Calculated formation energies of crystals that contain hafnium

For 8 crystals that contain hafnium, we calculated the formation energies with PBEsol, using VASP, and the results are collected in the table below. The column for mean atomic mass is derived from each formula and does not depend on the calculations.

<table>
<tr><th>crystal</th><th>mean atomic mass (u)</th><th>formation energy (eV/atom)</th></tr>
<tr><td>ZrHfSi2O8 (Pm)</td><td>38</td><td>-3.100</td></tr>
<tr><td>Hf2SiGeO8 (P-4m2)</td><td>49</td><td>-2.816</td></tr>
<tr><td>Sr4ZrHfSn2O12 (I4/m)</td><td>52</td><td>-2.903</td></tr>
<tr><td>HfTaW2O8 (P2/m)</td><td>71</td><td>-2.434</td></tr>
<tr><td>HfMoC2 (R-3m)</td><td>75</td><td>-0.544</td></tr>
<tr><td>Hf3SiN4 (Pm-3m)</td><td>77</td><td>-1.376</td></tr>
<tr><td>ZrHf2WN4 (P-3m1)</td><td>86</td><td>-1.236</td></tr>
<tr><td>ZrHf5O2 (C2)</td><td>127</td><td>-1.473</td></tr>
</table>

The formation energy ranges from -3.100 eV/atom for ZrHfSi2O8 up to -0.544 eV/atom for HfMoC2. Crystals with a higher mean atomic mass tend to have a higher formation energy as well. The trend does not hold for ZrHf5O2 and HfMoC2. Although the mean atomic mass of ZrHf5O2, 127 u, is higher than that of HfMoC2, 75 u, its formation energy is lower, at -1.473 eV/atom against -0.544 eV/atom.